**Films that contain magnesium and their computed work function, band gap and mean nearest-neighbour distance**

Here we have 9 films that contain magnesium. Their work function, band gap and mean nearest-neighbour distance were computed with PBE, using GPAW.

| crystal | crystal structure | film | work function (eV) | band gap (eV) | mean nearest-neighbour distance (Å) |
|---|---|---|---|---|---|
| Li2Mg(100) | Cmcm | 4.9 Å | 2.8 | 0.000 | 3.0063 |
| MgCuAs(001) | P4/nmm | 19.0 Å | 3.3 | 0.000 | 2.6273 |
| MgZnCuO3(001) | – | 9 Å, Cu at the surface | 5.7 | 0.000 | 2.0713 |
| Mg3Zn5Al2(100) | – | 8 Å, Al at the surface | 4.2 | 0.000 | 2.6759 |
| MgAl2Cu(001) | Cmcm | 7.1 Å | 3.9 | 0.000 | 2.5488 |
| Mg3Zn5Cd2(100) | – | 8 Å, Cd at the surface | 4.0 | 0.000 | 2.7608 |
| Mg2AlAu(0001) | – | 8 Å, Al at the surface | 4.2 | 0.000 | 2.7371 |
| MgZn2CdO4(010) | Amm2 | 8.0 Å | 5.0 | 0.000 | 1.8577 |
| MgZn(001) | C2/m | 18.4 Å | 3.7 | 0.000 | 2.7819 |

Looking at the mean nearest-neighbour distance, Li2Mg(100) sits at the top with 3.0063 Å, while MgZn2CdO4(010) is at the bottom with 1.8577 Å. On the whole, a crystal with a larger work function usually has a smaller mean nearest-neighbour distance. The tendency does not hold for Mg3Zn5Cd2(100) compared with MgCuAs(001). Although the work function of Mg3Zn5Cd2(100) is larger, at 4.0 eV against 3.3 eV, its mean nearest-neighbour distance of 2.7608 Å is larger than the 2.6273 Å of MgCuAs(001).